## Computed density, mean nearest-neighbour distance, effective electron mass and formation energy of crystals that contain germanium

The table that follows gives calculated values of density, mean nearest-neighbour distance, effective electron mass and formation energy for 8 crystals that contain germanium. All calculations were run in SIESTA 5.4.2 with PBEsol.

\begin{tabular}{lrrrrr}
\hline
crystal & structure & density (g/cm³) & mean nearest-neighbour distance (Å) & electron mass (mₑ) & formation energy (eV/atom) \\
\hline
Ge2SnN4 & Pm & 5.55 & 1.90 & 0.190 & -0.060 \\
SiGe4SnN8 & Pm & 5.15 & 1.84 & 0.270 & -0.311 \\
Ba2GeSe2S2 & P2\_1/m & 4.74 & 2.53 & 0.523 & -1.520 \\
In2Ge2O7 & C2/m & 5.55 & 1.85 & 0.219 & -1.605 \\
SiGe2PbO8 & P2 & 6.97 & 1.85 & 0.160 & -1.642 \\
MgZnGe2O6 & R3 & 5.48 & 1.92 & 0.271 & -1.942 \\
TlAgGeF6 & F-43m & 5.36 & 2.04 & 0.832 & -1.987 \\
ZrSi2GeO8 & P2/m & 5.06 & 1.84 & 0.680 & -2.575 \\
\hline
\end{tabular}

No crystal in the table exceeds SiGe2PbO8 in density (6.97 g/cm³), and none falls below Ba2GeSe2S2 (4.74 g/cm³). A higher density generally goes along with a smaller effective electron mass in this table. The tendency is not without exceptions. Thus TlAgGeF6 has a higher density than Ba2GeSe2S2 (5.36 g/cm³ against 4.74 g/cm³), yet its effective electron mass is larger: 0.832 mₑ compared with 0.523 mₑ. Splitting the table, one finds a mean density of 5.76 g/cm³ among the 4 crystals that contain oxygen and of 5.20 g/cm³ among the others.